Progress table: densities of states near the Fermi level of crystals of space group P-62m

I have now computed densities of states near the Fermi level for 9 crystals of space group P-62m with PBE, running FLEUR MaX-R8.1, and the results are collected in the following table. All structures were relaxed beforehand with PBEsol, and I kept them fixed for the calculations reported here. I list the mean atomic mass for reference. It comes from the chemical formula, not from the calculations.

| crystal | DOS within 0.2 eV of the Fermi level (states/eV per atom) | mean atomic mass (u) |
|---|---|---|
| PtRu2 | 1.1 | 132 |
| Fe2P | 1.0 | 48 |
| TiWSi | 0.9 | 87 |
| Ti2P | 0.9 | 42 |
| LuRuB | 0.7 | 96 |
| YAlPd | 0.7 | 74 |
| TiNiSi | 0.6 | 45 |
| MnRuAs | 0.5 | 77 |
| Ta2CrN3 | 0.3 | 76 |

I see no clear relation between density of states near the Fermi level and mean atomic mass in this table.